### Calculated net spin moment per atom and volume per atom, crystals of space group F-43m

Here we collect net spin moment per atom and volume per atom of 11 crystals of space group F-43m, each value calculated with r2SCAN using VASP.

```
crystal     net moment per atom (μB)  volume per atom (Å³)
AlGaOs4O8                        0.2                  11.0
BaLaTiFeO6                       0.5                  12.4
MnNiRhSn                         1.2                  14.7
KLaTaFeO6                        0.5                  12.5
Mn2AlCo                          2.0                  12.9
CsRbKCrF6                        0.3                  17.6
VInAgF6                          0.1                  17.1
CaCr4CoO8                        1.1                  11.1
TiNbCo4                          0.9                  12.6
Fe2PtPb                          1.5                  16.0
SrEuZrHfO6                       0.7                  14.0
```

Comparing the volume per atom with the net spin moment per atom across the table reveals no clear pattern.